### Crystals of space group R3m compared by elastic constant C44, Young's modulus and elastic constant C13

Below are the elastic constant C44, Young's modulus and elastic constant C13 of 16 crystals of space group R3m. They come from SevenNet-l3i5 calculations in SevenNet.

| crystal | C44 (GPa) | Young's modulus (GPa) | C13 (GPa) |
|---|---|---|---|
| Al3Ga2N5 | 87.86 | 260 | 81 |
| Y2ScInN4 | 80.10 | 228 | 102 |
| Co4Ni2Rh | 74.38 | 217 | 129 |
| TaNb3Co8 | 66.37 | 195 | 168 |
| TaNbW5Mo | 68.96 | 195 | 220 |
| Cu2PtIr | 50.68 | 193 | 128 |
| Zr2VMo2N5 | 81.73 | 180 | 264 |
| GaInP2 | 32.26 | 88 | 32 |
| CoPtSeO | 19.76 | 78 | 75 |
| GaBSbAs | 24.95 | 76 | 47 |
| Al2SbP | 25.84 | 72 | 39 |
| GaInAsN | 21.60 | 71 | 42 |
| In7As3P4 | 24.74 | 70 | 31 |
| Bi3Sb5 | 16.09 | 35 | 32 |
| Mn2ZnCdTe4 | 11.47 | 33 | 28 |
| GePb2C | 7.90 | 29 | 34 |

The Young's modulus ranges from 29 GPa for GePb2C to 260 GPa for Al3Ga2N5. A trend links the two properties. When the elastic constant C44 is higher, the Young's modulus is usually higher as well. An exception is Zr2VMo2N5. Its elastic constant C44 of 81.73 GPa is higher than the 66.37 GPa of TaNb3Co8. Its Young's modulus of 180 GPa is lower than the 195 GPa of TaNb3Co8. Likewise, Al2SbP has a higher elastic constant C44 than CoPtSeO (25.84 GPa vs. 19.76 GPa) but a lower Young's modulus (72 GPa vs. 78 GPa). On average, the Young's modulus is 61 GPa for the 3 crystals that contain antimony. For the rest, it is 141 GPa.